Calculated electron affinity, minimum direct gap and ionisation energy of films that contain lithium

The table below lists the electron affinity, minimum direct gap and ionisation energy of 7 films that contain lithium, all calculated with revTPSS in VASP. Structural relaxation had been carried out with PBE before the properties were calculated.

| crystal | crystal structure | film | electron affinity (eV) | minimum direct gap (eV) | ionisation energy (eV) |
|---|---|---|---|---|---|
| BaLiBi(10-10) | P-62m | 7.3 Å | 2.23 | 0.5 | 2.71 |
| Li2SnN2(10-11) | P-3m1 | 5.1 Å | 2.63 | 1.3 | 3.75 |
| LiCoO2(11-20) | P6_3mc | 5.7 Å | 4.50 | 0.4 | 4.68 |
| Li4SeS(11-20) | R-3m | 10.4 Å | 1.96 | 3.4 | 5.34 |
| LiInTe2(110) | I-42d | 13.8 Å | 3.89 | 1.8 | 5.69 |
| LiAlO2(001) | P4_12_12 | 9.4 Å | 2.38 | 3.9 | 6.32 |
| LiNO2(110) | Imm2 | 13.9 Å | 3.99 | 2.3 | 6.32 |

Sorting the crystals by minimum direct gap reveals a general tendency for the ionisation energy to be higher where the minimum direct gap is larger. A counterexample is provided by BaLiBi(10-10), whose minimum direct gap of 0.5 eV is larger than the 0.4 eV of LiCoO2(11-20), while its ionisation energy of 2.71 eV is lower than that of LiCoO2(11-20), which is 4.68 eV. The two ends of the range in minimum direct gap are marked by LiAlO2(001), with 3.9 eV, and by LiCoO2(11-20), with 0.4 eV.